## Mean nearest-neighbour distance and formation energy for a set of crystals of space group R3m that contain nitrogen

For 17 crystals of space group R3m that contain nitrogen, the table gives the mean nearest-neighbour distance and formation energy. These are calculated values, obtained with r2SCAN in VASP.

| crystal | mean nearest-neighbour distance (Å) | formation energy (eV/atom) |
|---|---|---|
| AlIn4P4N | 2.40 | -0.22 |
| AlGaAsN | 2.06 | -0.37 |
| Ti3Nb2V2N7 | 2.11 | -1.51 |
| Al4InP4N | 2.25 | -0.59 |
| HfTiN2 | 2.03 | -1.67 |
| Ti4VC2N3 | 2.10 | -1.49 |
| Ti4NbC2N3 | 2.14 | -1.50 |
| In2PN | 2.28 | -0.05 |
| InBN2 | 1.70 | 0.03 |
| GaIn3N4 | 2.08 | -0.19 |
| Zr3HfCN3 | 2.28 | -1.79 |
| ZrTi2Ta2N5 | 2.17 | -1.57 |
| ScInN2 | 2.12 | -0.99 |
| Al4Ga3As6N | 2.34 | -0.46 |
| Ga3In2N5 | 1.99 | -0.37 |
| Ti4MoC2N3 | 2.12 | -1.35 |
| HfTi2Nb2N5 | 2.17 | -1.65 |

Of all entries, InBN2 has the highest formation energy (0.03 eV/atom) and Zr3HfCN3 has the lowest formation energy (-1.79 eV/atom). In this table the mean nearest-neighbour distance and the formation energy show no clear relation to each other.